Results for arsenic-doped crystals, distance to the site's neighbours and substitution energy

The table lists the distance to the site's neighbours and substitution energy of 9 arsenic-doped crystals. All values were calculated with PBE in GPAW.

```
crystal   crystal structure                                                              defect  mean distance to neighbours (Å)  substitution energy (eV)
BP                 wurtzite                                          As-doped, cell of 36 atoms                            2.051                       0.9
P                         –                                   As-doped, sheet, cell of 32 atoms                            2.378                       0.1
Zn2PBr                  R3m  As-doped, +1% biaxial strain in the (0001) plane, cell of 28 atoms                            2.399                       0.2
Si2Ge                    Cm                                          As-doped, cell of 36 atoms                            2.460                       0.5
Si3Ge                  P3m1                                          As-doped, cell of 36 atoms                            2.474                       0.5
SiGe                   R-3m                                          As-doped, cell of 32 atoms                            2.515                       0.4
Si3Ge7                  R3m                                          As-doped, cell of 30 atoms                            2.529                       0.4
Co3RhSi4                 R3                                          As-doped, cell of 32 atoms                            2.646                       1.4
CoGe                  P2_13                                          As-doped, cell of 32 atoms                            2.674                       0.4
```

The distance to the site's neighbours ranges from 2.051 Å for As-doped BP to 2.674 Å for As-doped CoGe. A clear link between substitution energy and distance to the site's neighbours is not seen here. A mean distance to the site's neighbours of 2.276 Å is obtained for the 3 crystals that contain phosphorus. The remaining crystals give 2.550 Å. The defects carry no charge. Energies are stated for exchange of atoms with the pure elements.